Calculated formation energy, volume per atom and density for crystals that contain hafnium

We consider 7 crystals that contain hafnium. Their formation energy, volume per atom and density were calculated with VASP at the SCAN level and are listed below. The mean atomic mass follows from the formula and is therefore not a calculated result.

| crystal | structure | mean atomic mass (u) | formation energy (eV/atom) | volume per atom (Å³) | density (g/cm³) |
|---|---|---|---|---|---|
| HfTi2W3N6 | P3m1 | 76 | -0.93 | 10.1 | 12.49 |
| HfInN2 | P4/mmm | 80 | -0.73 | 12.2 | 10.91 |
| HfTi2Mo3N6 | P3m1 | 54 | -1.06 | 10.1 | 8.82 |
| HfTiSO | P3m1 | 69 | -2.01 | 13.2 | 8.66 |
| Ba2HfTiO6 | P4/mmm | 60 | -3.62 | 13.6 | 7.32 |
| Sr2HfTiO6 | P4/mmm | 50 | -3.62 | 12.9 | 6.42 |
| Ca2HfTiO6 | P4/mmm | 40 | -3.51 | 12.5 | 5.36 |

Separating the 4 crystals that contain oxygen from the others gives mean formation energies of -3.19 eV/atom and -0.91 eV/atom, respectively. A tendency can be seen in the table: a higher density mostly comes with a higher formation energy. An exception is Ba2HfTiO6. Its density of 7.32 g/cm³ exceeds the 5.36 g/cm³ of Ca2HfTiO6, but its formation energy, -3.62 eV/atom, is lower than that of Ca2HfTiO6, -3.51 eV/atom.